Below are the density of states near the Fermi level and Fermi velocity of 10 crystals of two elements. None of these numbers are measured. They come from optB88-vdW calculations done in SIESTA. For the structures themselves, a relaxation with r2SCAN was done first, and these calculations start from it.

| crystal | DOS within 0.2 eV of the Fermi level (states/eV per atom) | mean Fermi velocity (×10⁵ m/s) |
|---|---|---|
| CoPt3 (Cu3Au type) | 1.484 | 3.1 |
| AuW (CsCl type) | 1.305 | 3.7 |
| Ni3Sn (Fm-3m) | 0.688 | 4.7 |
| WMo (Cmme) | 0.570 | 7.1 |
| Si3Sn (Fm-3m) | 0.539 | 12.8 |
| Pd3Sn (Fm-3m) | 0.419 | 8.3 |
| AlNi (CsCl type) | 0.401 | 7.6 |
| AlNi (R-3m) | 0.391 | 6.4 |
| ZrN (rock salt) | 0.333 | 10.2 |
| Ag3Sn (Fm-3m) | 0.221 | 11.6 |

The highest density of states near the Fermi level in the table belongs to CoPt3 (1.484 states/eV per atom), and the lowest to Ag3Sn (0.221 states/eV per atom). On the whole, the Fermi velocity goes down as the density of states near the Fermi level goes up: where the density of states near the Fermi level is higher, the Fermi velocity is usually lower. Si3Sn and AlNi (R-3m) are a case where the trend breaks. Although Si3Sn has the higher density of states near the Fermi level, at 0.539 states/eV per atom versus 0.391 states/eV per atom, its Fermi velocity is higher, at 12.8 ×10⁵ m/s versus 6.4 ×10⁵ m/s.